Calculated Young's modulus, elastic constant C12, volume per atom and density for crystals of three elements

Below you find the Young's modulus, elastic constant C12, volume per atom and density for 14 crystals of three elements. The numbers are calculated values. We used MACE-MPA-0 in MACE.

```
crystal	structure	Young's modulus (GPa)	C12 (GPa)	volume per atom (Å³)	density (g/cm³)
Li6CuCl8	Fm-3m	30	28.70	18.380	2.342
MgZnSe2	R-3m	81	48.12	20.047	5.128
YSc3N	Pm-3m	92	48.21	19.825	3.983
Al4CoNi	P4/nmm	123	72.73	15.048	4.148
YTaMo4	F-43m	139	141.66	18.273	9.900
Zr5Mn5Si6	P31m	141	58.43	16.014	5.828
Nb3AlN4	Pm-3m	141	198.86	10.694	7.021
CdGeN2	I-42d	165	119.86	13.511	6.547
Mn3MoGe4	R3	166	67.93	14.197	8.060
Ti2NbRu3	P4/mmm	194	123.37	15.039	9.052
Fe4Si3Sn	R3	212	99.80	12.375	7.151
Al2CoNi	Heusler	215	145.69	11.808	6.033
Mn3FeNi12	Im-3m	256	151.52	11.366	8.446
CoRh7Ru6	P3m1	404	206.29	13.776	11.930
```

The highest elastic constant C12 belongs to CoRh7Ru6 (206.29 GPa). The lowest elastic constant C12 belongs to Li6CuCl8 (28.70 GPa). In most cases a larger volume per atom goes with a lower elastic constant C12. The tendency does not always hold. For YTaMo4 the volume per atom is 18.273 Å³, for Mn3MoGe4 it is 14.197 Å³. The elastic constant C12 of YTaMo4 is 141.66 GPa, which is higher than the 67.93 GPa of Mn3MoGe4. Also look at CoRh7Ru6 and Al2CoNi. With 13.776 Å³, CoRh7Ru6 has a larger volume per atom than Al2CoNi, which has 11.808 Å³. The elastic constant C12 does not follow. It is 206.29 GPa for CoRh7Ru6 and 145.69 GPa for Al2CoNi. So the elastic constant C12 of CoRh7Ru6 is higher. Compare CdGeN2 with CoRh7Ru6. The volume per atom is almost equal (13.511 Å³ and 13.776 Å³). The elastic constant C12 is not: 119.86 GPa for CdGeN2, 206.29 GPa for CoRh7Ru6.